Gap between filled and empty levels, defect formation energy and maximum shift of a host atom of point defects in crystals that contain oxygen

Below are gap between filled and empty levels, defect formation energy and maximum shift of a host atom for 11 point defects in crystals that contain oxygen. The values come from r2SCAN calculations run in the unnamed code.

```
crystal    crystal structure                                             defect  gap between filled and empty levels (eV)  defect formation energy (eV)  max. shift of a host atom (Å)
MgZn2O3               P6_3mc         Zn vacancy (site 1 of 2), cell of 47 atoms                                     0.000                          6.17                            0.2
MgZn3O4                 P3m1                  Zn interstitial, cell of 33 atoms                                     0.550                          4.18                            0.8
MgCdSn2O6                 R3                  Cu interstitial, cell of 41 atoms                                     0.000                          3.63                            0.3
LaLuY2O6                P3m1   La-on-Y antisite (4-fold site), cell of 30 atoms                                     4.204                          0.60                            0.1
Li6PBrO5               F-43m                  Li interstitial, cell of 53 atoms                                     0.000                          3.55                            0.1
Sr2HfTiO6               I4/m                Hf-on-Ti antisite, cell of 40 atoms                                     3.333                         -0.75                            0.1
MgZnO2                  R-3m                Mg-on-Zn antisite, cell of 52 atoms                                     3.486                         -2.90                            0.0
SrSb2O6                P-31m                       Sb vacancy, cell of 26 atoms                                     0.846                         13.31                            0.3
CaCdSi2O6               C2/c                Cd-on-Ca antisite, cell of 40 atoms                                     3.855                          4.57                            0.1
NaTi2BiO6                 R3  Bi-on-Ti antisite (6-fold site), cell of 40 atoms                                     0.249                          8.22                            0.4
WO3                   P2_1/c          O vacancy (site 6 of 6), cell of 31 atoms                                     0.000                          1.94                            0.2
```

The table shows a tendency: a higher defect formation energy goes mostly with a larger maximum shift of a host atom. The Cd-on-Ca antisite in CaCdSi2O6 and the O vacancy in WO3 go against this. The Cd-on-Ca antisite in CaCdSi2O6 has the higher defect formation energy (4.57 eV against 1.94 eV), yet its maximum shift of a host atom is smaller: 0.1 Å against 0.2 Å. Also against the tendency: the Sb vacancy in SrSb2O6 has a higher defect formation energy than the Zn interstitial in MgZn3O4 (13.31 eV and 4.18 eV), while its maximum shift of a host atom is smaller (0.3 Å and 0.8 Å). Of all entries, the Sb vacancy in SrSb2O6 shows the highest defect formation energy (13.31 eV) and the Mg-on-Zn antisite in MgZnO2 the lowest (-2.90 eV).

The defects are neutral. Their energies refer to atoms exchanged with the pure elements.